**Point defects in crystals that contain hafnium: outward shift of the neighbours, maximum shift of a host atom and defect formation energy**

For this table I ran MACE 0.3.16 with MACE-MPA-0 on 13 point defects in crystals that contain hafnium and took their outward shift of the neighbours, maximum shift of a host atom and defect formation energy from the output.

| crystal | crystal structure | defect | mean outward shift of neighbours (Å) | max. shift of a host atom (Å) | defect formation energy (eV) |
|---|---|---|---|---|---|
| ZrHfC2 | R-3m | Hf vacancy, +1% biaxial strain in the (0001) plane, cell of 31 atoms | 0.107 | 0.113 | 8.133 |
| HfTiO4 | P2_1 | O vacancy (site 1 of 4), cell of 23 atoms | 0.095 | 0.343 | 4.837 |
| HfPd3 | P6_3/mmc | Hf vacancy (site 2 of 2), cell of 31 atoms | -0.014 | 0.073 | 4.580 |
| Hf3GeO8 | P-43m | O vacancy (4-fold site), cell of 23 atoms | -0.272 | 0.272 | 4.535 |
| Hf2GeSnO8 | Pmmm | O vacancy (site 1 of 6), cell of 23 atoms | -0.141 | 0.784 | 4.102 |
| CaHfAs2 | R-3m | Ca vacancy, −0.5% biaxial strain in the (0001) plane, cell of 27 atoms | -0.041 | 0.080 | 3.476 |
| Hf2InC | P6_3/mmc | C vacancy, cell of 31 atoms | 0.037 | 0.040 | 3.225 |
| HfMoC | Pnma | Mo vacancy, cell of 23 atoms | 0.031 | 0.165 | 3.124 |
| Hf4C3N | Pm-3m | C-on-N antisite, cell of 32 atoms | -0.015 | 0.015 | 2.127 |
| HfSn3S8 | R-3m | S vacancy (next to 1 Hf and 2 Sn), cell of 23 atoms | 0.143 | 0.399 | 1.479 |
| ZrHfSi2O8 | I-4m2 | Hf-on-Si antisite (site 2 of 2), cell of 36 atoms | 0.208 | 0.591 | 1.121 |
| ZrHf3Nb4N8 | P-6m2 | Zr-on-Hf antisite, cell of 32 atoms | 0.026 | 0.027 | 0.172 |
| ZrHfTiN3 | I4mm | Hf-on-Ti antisite, cell of 30 atoms | 0.004 | 0.089 | -0.330 |

- In this table, outward shift of the neighbours does not follow defect formation energy in any consistent direction.
- The 3 crystals that contain nitrogen have a mean defect formation energy of 0.656 eV. For the others it is 3.861 eV.
- Although the Hf vacancy in HfPd3 and the O vacancy in Hf3GeO8 are about level in defect formation energy, at 4.580 eV and 4.535 eV, they are well apart in outward shift of the neighbours, at -0.014 Å and -0.272 Å.